The table below lists the band gap, electron affinity and ionisation energy of 13 films that contain cadmium, calculated with HSE06@PBE in GPAW. We did not relax the structures with the same method: that step was done with PBE.

```
crystal           crystal structure                     film  band gap (eV)  electron affinity (eV)  ionisation energy (eV)
CdHgSeS(11-20)                    –   8 Å, Se at the surface            1.8                     4.3                     6.1
BaCdSbF(100)                 P4/nmm                    9.3 Å            1.3                     2.2                     3.5
Zn2CdTe3(11-20)                P3m1                    6.7 Å            2.3                     3.4                     5.8
Zn2CdSeS2(100)                 Imm2                    8.0 Å            2.8                     3.8                     6.6
MgCd2Te3(11-20)                P3m1                    4.7 Å            2.9                     3.2                     6.0
CdTe(110)               zinc blende                   14.0 Å            1.8                     3.9                     5.7
Zn2CdO3(110)                      –  10 Å, Cd at the surface            1.8                     4.8                     6.6
CdPbTeSe(11-20)                 R3m                    6.5 Å            2.2                     3.2                     5.4
SrMgCdP2(0001)                    –  15 Å, Mg at the surface            1.8                     2.4                     4.2
Cd2HgTe3(100)                 I-4m2                    9.4 Å            1.6                     4.0                     5.6
In2CdSe4(101)                 I-42m                    5.3 Å            2.1                     4.3                     6.5
Cd4SeS3(11-20)                 P3m1                   10.6 Å            2.3                     4.2                     6.5
Zn3CdHg2Se6(010)                 Cm                   19.0 Å            1.3                     4.7                     6.0
```

The largest electron affinity belongs to Zn2CdO3(110), at 4.8 eV. The smallest belongs to BaCdSbF(100), at 2.2 eV. The ionisation energy and the electron affinity broadly follow each other in this table: where one is higher, the other is mostly larger.

An example that does not fit is Zn2CdSeS2(100), whose ionisation energy (6.6 eV) is higher than that of Zn3CdHg2Se6(010) (6.0 eV), although its electron affinity (3.8 eV) is smaller than that of Zn3CdHg2Se6(010) (4.7 eV). A further exception is MgCd2Te3(11-20) compared with Cd2HgTe3(100). The ionisation energy of MgCd2Te3(11-20) is higher (6.0 eV versus 5.6 eV), while its electron affinity is smaller (3.2 eV versus 4.0 eV).